### Calculated effective electron mass and band gap of crystals of space group R3 that contain oxygen

The effective electron mass and band gap given here for 6 crystals of space group R3 that contain oxygen were obtained by calculation, with vdW-DF-cx as the method and SIESTA 5.4.2 as the code. The geometries entering the workflow had already been relaxed using PBEsol, not the method of the property calculations. The mean atomic mass is taken from the chemical formula and does not depend on the calculations.

```
crystal    electron mass (mₑ)  band gap (eV)  mean atomic mass (u)
Al2SiSnO6               0.697           2.09                  29.7
AlGa2InO6               0.241           2.61                  37.7
Zn2GeSnO6               0.202           1.42                  41.8
AlGaIn2O6               0.228           2.13                  42.2
HfAl2SnO6               0.784           2.75                  44.7
AlIn3O6                 0.202           1.72                  46.7
```

Across the table, crystals with a larger effective electron mass mostly have a larger band gap as well, although the link is not strict. Not every pair fits the tendency. The effective electron mass of Al2SiSnO6 (0.697 mₑ) is larger than that of AlGa2InO6 (0.241 mₑ), but the band gap of Al2SiSnO6, 2.09 eV, is smaller than the 2.61 eV found for AlGa2InO6. For the 3 entries that contain indium, the effective electron mass averages 0.224 mₑ, compared with 0.561 mₑ for all other entries.